Crystals of three elements: mean nearest-neighbour distance, effective hole mass and formation energy

Calculations with r2SCAN+D3(BJ) in the unnamed code gave the mean nearest-neighbour distance, effective hole mass and formation energy listed here. The table holds 14 crystals of three elements. Unlike the other columns, the mean atomic mass is not computed. The formula gives it.

```json
[
  {"crystal": "ZnH6C2", "structure": "P2_1/c", "mean nearest-neighbour distance (Å)": 1.1850, "hole mass (mₑ)": 1.769, "mean atomic mass (u)": 10.61, "formation energy (eV/atom)": -0.08},
  {"crystal": "Te2H16C11", "structure": "P-1", "mean nearest-neighbour distance (Å)": 1.2016, "hole mass (mₑ)": 1.119, "mean atomic mass (u)": 13.91, "formation energy (eV/atom)": -0.04},
  {"crystal": "SiCN2", "structure": "Pmn2_1", "mean nearest-neighbour distance (Å)": 1.5339, "hole mass (mₑ)": 0.583, "mean atomic mass (u)": 17.03, "formation energy (eV/atom)": -0.11},
  {"crystal": "LiScO2", "structure": "R-3m", "mean nearest-neighbour distance (Å)": 1.8463, "hole mass (mₑ)": 1.171, "mean atomic mass (u)": 20.97, "formation energy (eV/atom)": -3.11},
  {"crystal": "B6SbP5", "structure": "P31m", "mean nearest-neighbour distance (Å)": 1.9773, "hole mass (mₑ)": 0.355, "mean atomic mass (u)": 28.46, "formation energy (eV/atom)": -0.31},
  {"crystal": "TiZnO3", "structure": "C2/m", "mean nearest-neighbour distance (Å)": 1.9153, "hole mass (mₑ)": 0.866, "mean atomic mass (u)": 32.25, "formation energy (eV/atom)": -2.61},
  {"crystal": "LuNbO4", "structure": "I4_1/a", "mean nearest-neighbour distance (Å)": 1.9418, "hole mass (mₑ)": 2.026, "mean atomic mass (u)": 55.31, "formation energy (eV/atom)": -3.45},
  {"crystal": "Mo2SeS3", "structure": "Pm", "mean nearest-neighbour distance (Å)": 2.4188, "hole mass (mₑ)": 0.774, "mean atomic mass (u)": 61.18, "formation energy (eV/atom)": -0.99},
  {"crystal": "ZnSiSe3", "structure": "R-3", "mean nearest-neighbour distance (Å)": 2.3862, "hole mass (mₑ)": 0.372, "mean atomic mass (u)": 66.08, "formation energy (eV/atom)": -0.45},
  {"crystal": "AsTeS2", "structure": "P1", "mean nearest-neighbour distance (Å)": 2.3051, "hole mass (mₑ)": 0.577, "mean atomic mass (u)": 66.66, "formation energy (eV/atom)": -0.10},
  {"crystal": "SnSeS", "structure": "C2/m", "mean nearest-neighbour distance (Å)": 2.6202, "hole mass (mₑ)": 0.494, "mean atomic mass (u)": 76.58, "formation energy (eV/atom)": -0.51},
  {"crystal": "MoTeSe", "structure": "Pnma", "mean nearest-neighbour distance (Å)": 2.5886, "hole mass (mₑ)": 1.207, "mean atomic mass (u)": 100.84, "formation energy (eV/atom)": -0.51},
  {"crystal": "HfPtSe4", "structure": "P2/m", "mean nearest-neighbour distance (Å)": 2.5650, "hole mass (mₑ)": 0.380, "mean atomic mass (u)": 114.91, "formation energy (eV/atom)": -0.91},
  {"crystal": "Au5HI4", "structure": "I4/mmm", "mean nearest-neighbour distance (Å)": 2.2935, "hole mass (mₑ)": 0.361, "mean atomic mass (u)": 149.35, "formation energy (eV/atom)": 0.00}
]
```

The mean nearest-neighbour distance ranges from 1.1850 Å for ZnH6C2 to 2.6202 Å for SnSeS. Compare mean nearest-neighbour distance and mean atomic mass. In most cases, the crystal with the larger mean nearest-neighbour distance also has the higher mean atomic mass. Compare Mo2SeS3 with Au5HI4. Mo2SeS3 has the larger mean nearest-neighbour distance: 2.4188 Å against 2.2935 Å. Its mean atomic mass is lower, though: 61.18 u against 149.35 u. The same happens with SnSeS and HfPtSe4. Here SnSeS has a larger mean nearest-neighbour distance of 2.6202 Å, while HfPtSe4 has 2.5650 Å. Still, the mean atomic mass of SnSeS is lower: 76.58 u, compared with 114.91 u for HfPtSe4. Compare AsTeS2 and Au5HI4. The mean nearest-neighbour distance is almost equal (2.3051 Å, 2.2935 Å). The mean atomic mass is not (66.66 u, 149.35 u).